Table 1 lists the density, band gap and volume per atom of 14 crystals of space group Cm, calculated at the PBEsol level with VASP. Only the mean atomic mass is derived from the formula, not from the calculations.

| crystal | density (g/cm³) | band gap (eV) | mean atomic mass (u) | volume per atom (Å³) |
|---|---|---|---|---|
| ScAl7N8 | 3.3 | 3.9 | 21.6 | 10.89 |
| Al5Ga3N8 | 4.4 | 3.2 | 28.5 | 10.79 |
| GaAlN2 | 4.7 | 2.9 | 31.2 | 10.92 |
| Al3Ga5N8 | 5.1 | 2.6 | 33.9 | 11.01 |
| Ga3AlN4 | 5.5 | 2.2 | 36.5 | 11.12 |
| ScGa7N8 | 5.7 | 2.1 | 40.3 | 11.72 |
| SnO2 | 6.1 | 1.4 | 50.2 | 13.74 |
| BAsI6 | 3.4 | 1.0 | 105.9 | 51.30 |
| K2AuH3 | 4.5 | 0.9 | 46.4 | 17.28 |
| SnO | 6.1 | 0.4 | 67.4 | 18.38 |
| Si13Ge3 | 3.0 | 0.4 | 36.4 | 20.50 |
| Si5Ge11 | 4.5 | 0.3 | 58.7 | 21.79 |
| Si7C | 2.5 | 0.0 | 26.1 | 17.21 |
| PbTeI6 | 6.1 | 0.0 | 137.0 | 37.55 |

The volume per atom ranges from 10.79 Å³ for Al5Ga3N8 to 51.30 Å³ for BAsI6. A larger band gap mostly goes together with a smaller volume per atom. Exceptions do occur. BAsI6 has a larger band gap than Si7C (1.0 eV against 0.0 eV), yet its volume per atom is larger (51.30 Å³ against 17.21 Å³). The 6 crystals that contain nitrogen have a mean volume per atom of 11.07 Å³, compared with 24.72 Å³ for the rest.